Crystals of two elements: Fermi velocity and density of states near the Fermi level

The following table gathers calculated Fermi velocity and density of states near the Fermi level for 16 crystals of two elements. The calculations were performed in GPAW at the PBE level. Structural relaxation had been carried out in advance with LDA. The mean atomic mass is not a result of the calculations but follows directly from the chemical formula.

```
crystal,structure,mean atomic mass (u),mean Fermi velocity (×10⁵ m/s),DOS within 0.2 eV of the Fermi level (states/eV per atom)
AlMo2,fluorite,73,3.444,1.20
IrMo2,fluorite,128,3.808,0.96
NbAs,rock salt,84,5.575,0.84
VP,NiAs type,41,2.613,0.59
PbC,WC type,110,7.773,0.53
WMo,Cmmm,140,8.073,0.53
AuSn2,fluorite,145,9.892,0.51
BiSb,zinc blende,165,5.608,0.51
HfP,NiAs type,105,5.088,0.49
Mg3Cd,Cu3Au type,46,10.567,0.40
BeAl,WC type,18,12.131,0.37
GaP,NiAs type,50,7.624,0.34
BeAl,CsCl type,18,15.039,0.30
ZnAu,R-3m,131,10.844,0.30
MgAg,CsCl type,66,12.811,0.27
CdAg3,I4/mmm,109,14.035,0.26
```

The Fermi velocity and the density of states near the Fermi level broadly move in opposite directions: where the one is higher, the other is usually lower. Compare PbC with HfP: the Fermi velocity is higher for PbC (7.773 ×10⁵ m/s, against 5.088 ×10⁵ m/s), whereas the density of states near the Fermi level is higher (0.53 states/eV per atom, against 0.49 states/eV per atom). The tendency is also broken by AuSn2 and GaP. Of the two, AuSn2 has the higher Fermi velocity, 9.892 ×10⁵ m/s as against 7.624 ×10⁵ m/s, while its density of states near the Fermi level (0.51 states/eV per atom) is nonetheless higher than that of GaP (0.34 states/eV per atom). Those crystals that contain molybdenum, 3 in number, average 5.108 ×10⁵ m/s in Fermi velocity, whereas the rest average 9.200 ×10⁵ m/s.